# Point defects in crystals that contain aluminium and their maximum atomic spin moment and maximum gap near the Fermi level

Below are 7 point defects in crystals that contain aluminium. The columns give their maximum atomic spin moment and maximum gap near the Fermi level. These values come from MS2 calculations in VASP. The structures used here come from a relaxation with r2SCAN.

| crystal | crystal structure | defect | max. spin moment of an atom (μB) | max. gap near the Fermi level (eV) |
|---|---|---|---|---|
| Al4SbAs2P | I-4 | As vacancy (site 2 of 2), cell of 31 atoms | 0.04 | 0.471 |
| Al2AsP | R3m | Ge-doped, cell of 28 atoms | 0.13 | 1.509 |
| Al3As2P | I-4m2 | Al-on-As antisite, cell of 30 atoms | 0.16 | 0.479 |
| GaAlAs2 | Cm | Ga vacancy (site 2 of 3), cell of 35 atoms | 0.19 | 0.990 |
| ScAl2InO6 | R3 | Al vacancy (site 2 of 2), cell of 39 atoms | 0.51 | 2.777 |
| ScAlO3 | R3c | 25% Zr | 0.52 | 4.884 |
| AlGa5N6 | R3 | 10% Fe | 3.88 | 1.558 |

Crystals with a larger maximum atomic spin moment mostly have a larger maximum gap near the Fermi level as well. This is a tendency, not a strict rule. Compare the Al-on-As antisite in Al3As2P with Ge-doped Al2AsP. The maximum atomic spin moment is larger for the Al-on-As antisite in Al3As2P, at 0.16 μB against 0.13 μB. The maximum gap near the Fermi level of the Al-on-As antisite in Al3As2P, 0.479 eV, is nevertheless smaller than that of Ge-doped Al2AsP, 1.509 eV. Among the crystals here, 4 contain arsenic. For these, the maximum gap near the Fermi level averages 0.862 eV. For all others it averages 3.073 eV.